# Defect formation energy, outward shift of the neighbours and maximum shift of a host atom of point defects in crystals that contain aluminium

Listed here are 11 point defects in crystals that contain aluminium with their defect formation energy, outward shift of the neighbours and maximum shift of a host atom, calculated with PBEsol in GPAW 26.7.0.

```
crystal	crystal structure	defect	defect formation energy (eV)	mean outward shift of neighbours (Å)	max. shift of a host atom (Å)
Al5InAs6	Cm	As vacancy (site 2 of 6), cell of 23 atoms	2.527	-0.094	1.0
AlGa7As8	Pm	As vacancy (site 5 of 6), cell of 31 atoms	3.110	-0.228	0.7
AlInAs2	P-4m2	As vacancy, cell of 31 atoms	3.126	-0.213	0.6
AlBP2	R3m	Al vacancy, cell of 27 atoms	2.173	-0.324	0.5
Al4AsP3	P-43m	Al-on-P antisite, cell of 32 atoms	4.212	0.158	0.2
AlFe3	Fm-3m	Al vacancy, cell of 31 atoms	2.019	-0.202	0.2
ScAl2InN4	P2/m	Sc-on-Al antisite (site 1 of 2), cell of 32 atoms	-1.307	0.079	0.1
BaAl9Fe2	P6/mmm	Al vacancy (10-fold site), cell of 23 atoms	2.154	0.005	0.1
YAl2	cubic Laves	Al vacancy, cell of 23 atoms	1.387	-0.035	0.0
Al5CuWMo	P4/mmm	Cu vacancy, cell of 31 atoms	1.481	-0.016	0.0
AlGa2As3	Cmc2_1	Ga-on-Al antisite, cell of 24 atoms	0.261	0.005	0.0
```

The 3 crystals that contain indium have a mean maximum shift of a host atom of 0.6 Å. The others have a mean of 0.2 Å. The defect formation energy and the maximum shift of a host atom tend to rise together. The Al-on-P antisite in Al4AsP3 and the As vacancy in Al5InAs6 go against this tendency. The defect formation energy of the Al-on-P antisite in Al4AsP3 is higher (4.212 eV against 2.527 eV), yet its maximum shift of a host atom is smaller (0.2 Å against 1.0 Å).